Data: longitudinal speed of sound, elastic constant C33 and density of 6 crystals of space group P6_3/mmc that contain boron, each value calculated in the unnamed code with PBEsol.

\begin{tabular}{lrrr}
\hline
crystal & longitudinal speed of sound (km/s) & C33 (GPa) & density (g/cm³) \\
\hline
OsB2 & 6.8 & 910.4 & 13.110 \\
WB2 & 7.2 & 714.4 & 12.556 \\
MoB2 & 9.3 & 707.6 & 7.223 \\
CrB2 & 10.9 & 699.5 & 5.316 \\
Zr2RuB & 5.4 & 286.3 & 7.657 \\
Ti2AlB & 7.6 & 225.9 & 3.766 \\
\hline
\end{tabular}

The density tends to fall as the longitudinal speed of sound rises. Compare OsB2 with Zr2RuB: the longitudinal speed of sound is 6.8 km/s and 5.4 km/s, so OsB2 has the higher longitudinal speed of sound. The density of OsB2 (13.110 g/cm³) is nevertheless higher than that of Zr2RuB (7.657 g/cm³). The longitudinal speed of sound decreases at every step along CrB2 10.9 km/s, MoB2 9.3 km/s, WB2 7.2 km/s, where only one element changes down a group. The highest longitudinal speed of sound belongs to CrB2 (10.9 km/s), the lowest longitudinal speed of sound to Zr2RuB (5.4 km/s).